### Calculated Young's modulus, reflectance at 589 nm, longitudinal speed of sound and Debye temperature across crystals that contain lead

Calculations with r2SCAN in VASP 6.6.1 supply the Young's modulus, reflectance at 589 nm, longitudinal speed of sound and Debye temperature of 10 crystals that contain lead, which the following table sets side by side.

```
crystal	Young's modulus (GPa)	reflectance at 589 nm (%)	longitudinal speed of sound (km/s)	elastic Debye temperature (K)
MoPbO3 (cubic perovskite)	147.4	51.8	5.5	347
MgPbP2 (I-42d)	65.7	36.7	4.4	261
NbPbO3 (cubic perovskite)	117.3	33.5	5.4	313
ZrTiPb2O6 (P4/mmm)	242.2	22.1	6.2	478
Ti2SnPbO6 (I4mm)	109.8	21.3	4.5	363
PbZrO3 (cubic perovskite)	220.7	20.0	6.0	447
TaAlPb2O6 (P4/mmm)	295.5	19.4	6.0	499
HfPbO3 (cubic perovskite)	248.2	19.2	5.5	422
SnPbO3 (cubic perovskite)	240.9	17.6	5.7	446
CsPbI3 (Cmcm)	16.9	17.1	2.1	104
```

No crystal here has a reflectance at 589 nm above that of MoPbO3, 51.8 %, and none falls below that of CsPbI3, 17.1 %. We find no obvious pattern linking the reflectance at 589 nm to the Young's modulus across the table.